## Table of ionisation energy and minimum direct gap for films with (100) faces

For 10 films with (100) faces I computed the ionisation energy and minimum direct gap with LDA. The calculations were carried out in CP2K, and the table summarizes the results. All calculations start from structures that I relaxed previously with r2SCAN.

| crystal | crystal structure | film | ionisation energy (eV) | minimum direct gap (eV) |
|---|---|---|---|---|
| Si3Sn(100) | P2/m | 22.8 Å, H-capped | 4.358 | 0.370 |
| In5Sb2As3(100) | I-4m2 | 6.7 Å | 4.735 | 0.468 |
| YSc4N5(100) | I4/m | 10.8 Å | 3.865 | 0.571 |
| YSc2InN4(100) | I4/mmm | 7.0 Å | 4.111 | 1.006 |
| Sc2GeTe4(100) | I-4m2 | 5.9 Å | 5.291 | 1.162 |
| Ga2In3P5(100) | C2 | 9.0 Å | 4.710 | 1.201 |
| SiGe2(100) | Imma | 5.9 Å, H-capped | 4.438 | 1.557 |
| Al2Ga3As5(100) | I-4m2 | 4.0 Å | 5.472 | 1.704 |
| GaAlN2(100) | Pca2_1 | 13.6 Å | 5.937 | 2.323 |
| Al2O3(100) | C2/m | 5.7 Å | 7.237 | 4.360 |

The minimum direct gap and the ionisation energy broadly go together in this table. A larger minimum direct gap usually comes with a higher ionisation energy. I find a departure from this tendency in YSc4N5(100) and Si3Sn(100). The minimum direct gap is 0.571 eV for YSc4N5(100) and 0.370 eV for Si3Sn(100), so it is larger for YSc4N5(100), yet the ionisation energy of YSc4N5(100), 3.865 eV, is lower than the 4.358 eV of Si3Sn(100).